Density, density of states near the Fermi level and mean nearest-neighbour distance of crystals of three elements

The table below lists 10 crystals of three elements with their density, density of states near the Fermi level and mean nearest-neighbour distance, all of them calculated with LDA in VASP.

| crystal | density (g/cm³) | DOS within 0.2 eV of the Fermi level (states/eV per atom) | mean nearest-neighbour distance (Å) |
|---|---|---|---|
| CuAuSn2 (Pnnm) | 10.35 | 0.31 | 2.648 |
| MnAl2Ni (P4/mmm) | 5.91 | 0.51 | 2.470 |
| TaNbRu6 (P4/mmm) | 12.98 | 1.11 | 2.710 |
| Ta2NbP3 (P-3m1) | 9.72 | 0.65 | 2.495 |
| VMoAs2 (P3m1) | 8.22 | 0.61 | 2.477 |
| ZrTiTe4 (P-3m1) | 6.89 | 0.42 | 2.795 |
| Zr2CN (Pnnm) | 7.16 | 0.38 | 2.288 |
| PdPtS2 (R3m) | 9.10 | 0.52 | 2.295 |
| Hf3Cu4As2 (P-62m) | 11.81 | 0.37 | 2.484 |
| ScIrAs (P-62m) | 10.87 | 0.58 | 2.567 |

Of all the crystals here, the density of states near the Fermi level is highest for TaNbRu6 (1.11 states/eV per atom) and lowest for CuAuSn2 (0.31 states/eV per atom). As far as this table goes, the density and the density of states near the Fermi level have no clear connection.